**Calculated effective hole masses for crystals that contain gallium**

For this comparison I took 14 crystals that contain gallium and calculated their effective hole masses with r2SCAN, using GPAW 26.7.0. The atomic positions and cells had been relaxed with PBEsol before I ran these calculations. I include the mean atomic mass for reference. It depends only on the formula.

```
crystal       structure  hole mass (mₑ)  mean atomic mass (u)
AlGa2In2BAs6         Cm            0.12                 71.37
GaAlSb2           P-4m2            0.14                 85.06
GaIn3P4             R3m            0.19                 67.26
Al2Ga4As5P           Cm            0.19                 61.54
GaIn2AsP2            Cc            0.19                 72.71
AlGa2AsP2          P3m1            0.22                 50.55
ZnGa2Te4            I-4            0.23                102.18
GaInN2            I-42d            0.24                 53.14
Al5GaAs4P2           Cm            0.28                 47.19
KGaSe2            I-42d            0.59                 66.69
AlGaSe3          Pmn2_1            0.93                 66.72
Sc2AlGaO6            R3            1.61                 28.26
Al2GaInO6            R3            1.83                 33.45
GaInO3              R3m            2.29                 46.51
```

As a rule of thumb, the mean atomic mass and the effective hole mass pull in opposite directions here: where the mean atomic mass is higher, the effective hole mass tends to be smaller. The rule does not hold for AlGaSe3 compared with AlGa2AsP2. Its mean atomic mass is higher (66.72 u versus 50.55 u), but its effective hole mass is larger (0.93 mₑ versus 0.22 mₑ). ZnGa2Te4 and AlGa2In2BAs6 also go against the trend. With 102.18 u, the mean atomic mass of ZnGa2Te4 is higher than the 71.37 u of AlGa2In2BAs6, but its effective hole mass is larger, at 0.23 mₑ compared with 0.12 mₑ.